## Computed density of states near the Fermi level, density and Fermi velocity across crystals that contain magnesium

This table collects 11 crystals that contain magnesium. Their density of states near the Fermi level, density and Fermi velocity were calculated with Quantum ESPRESSO at the LDA level. The mean atomic mass column needs no calculation of its own, since the formula fixes it.

\begin{tabular}{lrrrr}
\hline
crystal & DOS within 0.2 eV of the Fermi level (states/eV per atom) & density (g/cm³) & mean Fermi velocity (×10⁵ m/s) & mean atomic mass (u) \\
\hline
MgSc (CsCl type) & 1.252 & 2.66 & 3.070 & 34.63 \\
Li3Mg (Fm-3m) & 0.527 & 0.99 & 7.300 & 11.28 \\
MgPd (CsCl type) & 0.422 & 7.28 & 6.413 & 65.36 \\
LiMg (CsCl type) & 0.405 & 1.37 & 9.171 & 15.62 \\
MgCd (R-3m) & 0.367 & 5.58 & 12.392 & 68.36 \\
MgCd (P4/mmm) & 0.321 & 5.77 & 12.568 & 68.36 \\
MgCdTe2 (P4/mmm) & 0.281 & 6.32 & 4.639 & 97.98 \\
MgAu (CsCl type) & 0.264 & 11.04 & 13.132 & 110.64 \\
Mg2AgAu (Heusler) & 0.259 & 8.79 & 12.918 & 88.36 \\
LiMgSb (half-Heusler) & 0.200 & 4.22 & 5.881 & 51.00 \\
MgAuSb (half-Heusler) & 0.178 & 8.72 & 7.109 & 114.35 \\
\hline
\end{tabular}

Crystals with a higher density of states near the Fermi level tend to have a lower mean atomic mass, though not in every case. One exception is MgCdTe2. Its density of states near the Fermi level is higher than that of LiMgSb (0.281 states/eV per atom against 0.200 states/eV per atom), yet its mean atomic mass is higher (97.98 u against 51.00 u).

Measured volumes are usually a little larger than those from LDA, so measured densities are usually a little lower.